Tabulated are calculated mean nearest-neighbour distance, formation energy and density of states near the Fermi level (PBEsol, GPAW 26.7.0) for 7 crystals of space group R-3m. The mean atomic mass requires no calculation beyond the formula.

```
crystal   mean nearest-neighbour distance (Å)  formation energy (eV/atom)  mean atomic mass (u)  DOS within 0.2 eV of the Fermi level (states/eV per atom)
SrLa                                     3.82                       0.170                   113                                                      1.705
NaLi6Sc                                  2.99                       0.152                    14                                                      0.825
Hg2SeS                                   2.77                      -0.116                   128                                                      0.463
Ni3Pb2O2                                 2.11                      -0.416                    89                                                      0.433
ScTiC2                                   2.20                      -0.571                    29                                                      0.432
Cd2SeS                                   2.74                      -0.504                    84                                                      0.231
CoNiSi4                                  2.30                      -0.544                    38                                                      0.177
```

A larger mean nearest-neighbour distance tends to go with a higher formation energy. CoNiSi4 and Ni3Pb2O2 run against this trend. The mean nearest-neighbour distance of CoNiSi4 is larger (2.30 Å against 2.11 Å), but its formation energy is lower (-0.544 eV/atom against -0.416 eV/atom). For Hg2SeS and Cd2SeS, the mean nearest-neighbour distances are close (2.77 Å, 2.74 Å), the formation energies distinctly apart (-0.116 eV/atom, -0.504 eV/atom).